## Shear modulus, longitudinal speed of sound and minimum optical phonon frequency of crystals of space group P3m1

The table below lists the shear modulus, longitudinal speed of sound and minimum optical phonon frequency of 14 crystals of space group P3m1, all calculated with PET-OMat-S in UPET 0.3.1.

| crystal | shear modulus (GPa) | longitudinal speed of sound (km/s) | min. optical phonon at Γ (cm⁻¹) |
|---|---|---|---|
| V3Ga2WC2 | 116.07 | 6.3 | 85.7 |
| Cu2RhIr | 90.67 | 4.9 | 78.0 |
| CuPtIr | 96.28 | 4.5 | 76.9 |
| CuAgRh | 53.95 | 4.6 | 73.7 |
| Ta2W3CN4 | 185.56 | 6.2 | 65.1 |
| HfAl2W3C2 | 99.57 | 5.2 | 55.4 |
| TiAlInP3 | 22.80 | 5.4 | 46.9 |
| CoCuSe2 | 10.01 | 3.5 | 46.1 |
| GaInSb2 | 20.95 | 3.5 | 32.0 |
| Al3Ga3BiAs5 | 32.29 | 4.5 | 31.8 |
| Cd2AsCl | 8.05 | 2.8 | 28.7 |
| Zn3Cd3TeS5 | 18.52 | 4.1 | 21.1 |
| Hg4Te2SeS | 13.19 | 2.7 | 17.3 |
| CdHg4S5 | 16.10 | 3.3 | 13.0 |

V3Ga2WC2 has the highest minimum optical phonon frequency in the table, at 85.7 cm⁻¹. The lowest minimum optical phonon frequency belongs to CdHg4S5, at 13.0 cm⁻¹. On the whole, the minimum optical phonon frequency goes up with the longitudinal speed of sound: where the longitudinal speed of sound is higher, the minimum optical phonon frequency is mostly higher too. Compare TiAlInP3 with CuPtIr: the longitudinal speed of sound is 5.4 km/s for TiAlInP3 and 4.5 km/s for CuPtIr, so TiAlInP3 has the higher longitudinal speed of sound. Even so, its minimum optical phonon frequency of 46.9 cm⁻¹ is lower than the 76.9 cm⁻¹ of CuPtIr. The 3 crystals that contain sulfur have a mean minimum optical phonon frequency of 17.1 cm⁻¹, the others one of 56.4 cm⁻¹.